Surface energy and band gap of films that contain aluminium

Calculations with PBE in Quantum ESPRESSO 7.5 give the surface energy and band gap of the 9 films that contain aluminium listed in the table below.

\begin{tabular}{lrrrr}
\hline
crystal & crystal structure & film & surface energy (J/m²) & band gap (eV) \\
\hline
ScAlInN3(11-20) & P3m1 & 4.7 Å & 2.2 & 0.000 \\
AlP(0001) & R-3m & 6.6 Å & 0.6 & 2.170 \\
Ti3NbAl2C2(11-20) & P3m1 & 7.7 Å & 2.5 & 0.000 \\
Al2Pd3(110) & I4/mmm & 8.7 Å & 1.3 & 0.000 \\
AlCuTe2(110) & I-42d & 8.6 Å & 0.3 & 0.972 \\
AlFe2Co3(110) & P4/mmm & 4.0 Å & 2.2 & 0.000 \\
TiAl2(010) & Cmmm & 6.1 Å & 1.6 & 0.000 \\
AlCo(010) & C2/m & 3.9 Å & 1.9 & 0.000 \\
Al2Mo(010) & Cmmm & 18.2 Å & 1.9 & 0.000 \\
\hline
\end{tabular}

As a broad tendency, the crystals with the larger band gap are those with the lower surface energy, but the tendency admits exceptions. Exceptions exist, and AlP(0001) and AlCuTe2(110) provide one. Although AlP(0001) has the larger band gap of the two, 2.170 eV against 0.972 eV, its surface energy of 0.6 J/m² is higher than that of AlCuTe2(110), 0.3 J/m². The surface energy spans a range from 0.3 J/m² for AlCuTe2(110) up to 2.5 J/m² for Ti3NbAl2C2(11-20).